### Data for films with (001) faces: electron affinity, band gap and ionisation energy

For each of 9 films with (001) faces, the table gives the electron affinity, band gap and ionisation energy as calculated with HSE06 in the unnamed code. Crystal structures were relaxed beforehand with PBE.

```
crystal         crystal structure                    film  electron affinity (eV)  band gap (eV)  ionisation energy (eV)
Si(001)                      Ia-3        13.3 Å, H-capped                   4.019           0.53                     4.6
Mg3Zn2O5(001)                Immm                  15.1 Å                   3.766           2.74                     6.5
In2WO6(001)              P4_2/mnm                  19.3 Å                   2.914           2.68                     5.6
CO2(001)                 P4_12_12                   9.9 Å                   2.896           7.68                    10.6
Mg2ZnO3(001)                 Immm                  18.2 Å                   2.368           2.92                     5.3
SrCaSi(001)                  Pnma                   9.1 Å                   2.049           0.59                     2.6
RbBiO2(001)                  C2/c                   7.6 Å                   1.960           3.09                     5.0
Rb3B3H8F4(001)                  –  10 Å, F at the surface                   0.760           6.67                     7.4
RbF(001)                rock salt                   5.7 Å                   0.637           6.37                     7.0
```

The ionisation energy ranges from 2.6 eV for SrCaSi(001) to 10.6 eV for CO2(001). A larger band gap mostly goes with a higher ionisation energy in these crystals. An exception is RbBiO2(001): its band gap is larger than that of Mg3Zn2O5(001) (3.09 eV against 2.74 eV), yet its ionisation energy is lower (5.0 eV against 6.5 eV).